Calculated Fermi velocity, shear modulus, transverse speed of sound and longitudinal speed of sound for crystals with the Heusler structure that contain platinum

Below, Fermi velocity, shear modulus, transverse speed of sound and longitudinal speed of sound for 6 crystals with the Heusler structure that contain platinum. All of it was calculated in VASP at the PBEsol level.

```
crystal  mean Fermi velocity (×10⁵ m/s)  shear modulus (GPa)  transverse speed of sound (km/s)  longitudinal speed of sound (km/s)
LiIn2Pt                           10.82                   35                              1.84                                3.75
LiMg2Pt                            8.13                   37                              2.41                                4.42
Ti2NbPt                            2.82                   75                              2.70                                5.28
Ti2VPt                             2.67                   70                              2.69                                5.34
LiAl2Pt                           10.01                   69                              2.98                                5.41
Ti2CrPt                            3.00                   77                              2.77                                5.52
```

On the whole, the crystals with a higher transverse speed of sound are also the ones with a higher longitudinal speed of sound. Take Ti2NbPt and Ti2VPt: the transverse speed of sound is higher for Ti2NbPt (2.70 km/s against 2.69 km/s), but the longitudinal speed of sound is lower (5.28 km/s against 5.34 km/s). The longitudinal speed of sound spans from LiIn2Pt, at 3.75 km/s, to Ti2CrPt, at 5.52 km/s.